### Calculated electron affinity and ionisation energy for single layers

Below are electron affinity and ionisation energy of 7 single layers. All values were calculated with PBE+D3(BJ) in GPAW. Relaxation of the structures was done earlier, with PBE.

| crystal | electron affinity (eV) | ionisation energy (eV) |
|---|---|---|
| Ga3TeSe2 | 3.878 | 5.592 |
| AlInCdTe4 | 4.310 | 4.505 |
| Cd2PI | 3.699 | 4.277 |
| GaS | 3.728 | 6.004 |
| BiSbTe3 | 4.208 | 5.032 |
| In2TeSe | 3.824 | 5.207 |
| BiSbSe3 | 4.818 | 5.441 |

BiSbSe3 has the largest electron affinity at 4.818 eV. Cd2PI has the smallest electron affinity at 3.699 eV. Sorting by ionisation energy gives no clear trend in electron affinity.